Below are band gaps of 12 crystals of space group I-4. The values come from LDA calculations run in Quantum ESPRESSO 7.5. These calculations start from structures relaxed with r2SCAN. The mean atomic mass column comes from the chemical formula, not from the calculations.

| crystal | mean atomic mass (u) | band gap (eV) |
|---|---|---|
| LiSiBO4 | 16 | 6.527 |
| AlPO4 | 20 | 5.685 |
| Si9C | 26 | 0.675 |
| SiGeO4 | 27 | 4.728 |
| BeTeO4 | 33 | 2.843 |
| YAlGa2N4 | 39 | 1.997 |
| AlGaCu2S4 | 44 | 1.151 |
| Hf2SiGeO8 | 49 | 4.527 |
| NaLaZrHfO6 | 53 | 3.788 |
| Al2CdSe4 | 69 | 1.852 |
| AlGaAu2S4 | 77 | 0.258 |
| MgAg2GeSe4 | 79 | 0.363 |

- Crystals with a higher mean atomic mass mostly have a smaller band gap.
- The tendency does not hold for Hf2SiGeO8 and Si9C. Despite a higher mean atomic mass (49 u against 26 u), Hf2SiGeO8 has a larger band gap, 4.527 eV against 0.675 eV.
- Averaged over the 6 crystals that contain oxygen, band gap is 4.683 eV. Over the remaining crystals it is 1.049 eV.
- The largest band gap in the table belongs to LiSiBO4 (6.527 eV), the smallest to AlGaAu2S4 (0.258 eV).